For a first look at crystals that contain magnesium, the table shows the band gap and effective hole mass of 10 of them, as calculated with revTPSS in VASP. The mean atomic mass is worked out from the formula, not from the calculations.

| crystal | structure | mean atomic mass (u) | band gap (eV) | hole mass (mₑ) |
|---|---|---|---|---|
| Mg4Te3Se | P-43m | 69.87 | 2.35 | 0.46 |
| Mg2ZnO3 | P-3m1 | 27.00 | 3.06 | 1.04 |
| MgCdSnO3 | Pmm2 | 50.57 | 0.56 | 1.34 |
| MgS | rock salt | 28.18 | 3.04 | 0.50 |
| MgPbTeSe | P3m1 | 109.52 | 1.10 | 0.48 |
| MgZn2Hg2S5 | Imm2 | 71.65 | 1.14 | 0.33 |
| MgZnSe2 | P3m1 | 61.91 | 1.87 | 0.37 |
| Mg4TeSe3 | R3m | 57.72 | 1.81 | 0.52 |
| Mg2TiSnO6 | P4/mmm | 31.12 | 1.05 | 1.29 |
| MgGeN2 | P2_1/c | 31.24 | 2.48 | 0.87 |

As a general tendency, the effective hole mass is smaller where the mean atomic mass is higher. The trend is not followed by MgCdSnO3 and MgS. The mean atomic mass of MgCdSnO3 is higher (50.57 u, against 28.18 u for MgS), while the effective hole mass of MgCdSnO3, at 1.34 mₑ, is larger than the 0.50 mₑ of MgS. A further exception shows up when we compare MgPbTeSe with MgZnSe2. Even though MgPbTeSe has the higher mean atomic mass of the two (109.52 u versus 61.91 u), the effective hole mass of MgPbTeSe is larger, with 0.48 mₑ while MgZnSe2 reaches 0.37 mₑ.

A word of caution: whether all of these crystals can be made is not something these calculations can show. Some of them are only on paper.